Computed values of density and volume per atom, crystals of space group P3_221

For 14 crystals of space group P3_221, we calculated the density and volume per atom with PBE, using the unnamed code. The results are collected in the following table. The mean atomic mass in the table is not a calculated result. It follows directly from the formula.

| crystal | mean atomic mass (u) | density (g/cm³) | volume per atom (Å³) |
|---|---|---|---|
| Ba2H | 92 | 3.6 | 42.5 |
| C | 12 | 3.1 | 6.4 |
| B | 11 | 2.1 | 8.6 |
| RbBr | 83 | 3.2 | 43.2 |
| SiC | 20 | 3.2 | 10.4 |
| Si | 28 | 3.0 | 15.5 |
| InC2 | 46 | 5.2 | 14.7 |
| SnO2 | 50 | 4.5 | 18.3 |
| BaW | 161 | 10.0 | 26.7 |
| ZnS | 49 | 4.1 | 19.7 |
| SiO2 | 20 | 2.5 | 13.4 |
| SrMo | 92 | 5.9 | 25.6 |
| Sb | 122 | 6.7 | 30.1 |
| Ge | 73 | 6.0 | 20.3 |

Looking at the volume per atom column, the values range from 6.4 Å³ for C up to 43.2 Å³ for RbBr. Crystals with a higher mean atomic mass mostly have a larger volume per atom as well. An exception: BaW has a mean atomic mass of 161 u and RbBr one of 83 u, so the mean atomic mass of BaW is higher. Even so, the volume per atom of BaW (26.7 Å³) is smaller than that of RbBr (43.2 Å³). Splitting the table helps here: the 3 crystals that contain carbon have an average volume per atom of 10.5 Å³, the other crystals one of 24.0 Å³.

The volumes here come from PBE, which usually gives them slightly larger than measured. The densities are therefore slightly too low.